**Band gaps for crystals of space group P4mm**

This page gathers band gaps for 13 crystals of space group P4mm. None of these numbers are measured. They come from HSEsol calculations run in VASP 6.6.1. Structure relaxation was done beforehand, using PBE. The mean atomic mass in the table is not a calculated result. It follows directly from the formula.

| crystal | band gap (eV) | mean atomic mass (u) |
|---|---|---|
| SrTiO3 | 3.243 | 36.7 |
| BaCaTi2O6 | 3.170 | 36.9 |
| Ba2SrTi3O9 | 3.228 | 43.3 |
| BaTiO3 | 3.178 | 46.6 |
| K2BrCl | 5.077 | 48.4 |
| Ba2ZrTiO6 | 3.799 | 51.0 |
| Ba3HfTi2O9 | 3.036 | 55.3 |
| TiSnPb2O6 | 3.243 | 67.7 |
| HfTiPb2O6 | 2.975 | 73.7 |
| HfPbO3 | 3.156 | 86.7 |
| SrHfSb2Se2 | 0.000 | 111.3 |
| SrHfSb2Te2 | 0.000 | 127.5 |
| Tl2BrCl | 2.659 | 131.0 |

Compare BaCaTi2O6 and HfPbO3. Their band gap is close (3.170 eV versus 3.156 eV), while their mean atomic mass is not (36.9 u versus 86.7 u). On the whole, a larger band gap goes with a lower mean atomic mass in this table. Expect some exceptions. Compare Ba2ZrTiO6 with BaCaTi2O6: Ba2ZrTiO6 has a larger band gap (3.799 eV versus 3.170 eV), and still its mean atomic mass of 51.0 u is higher than the 36.9 u of BaCaTi2O6. Crystals that contain strontium (4 of them) have a mean band gap of 1.618 eV, whereas the other crystals average 3.366 eV.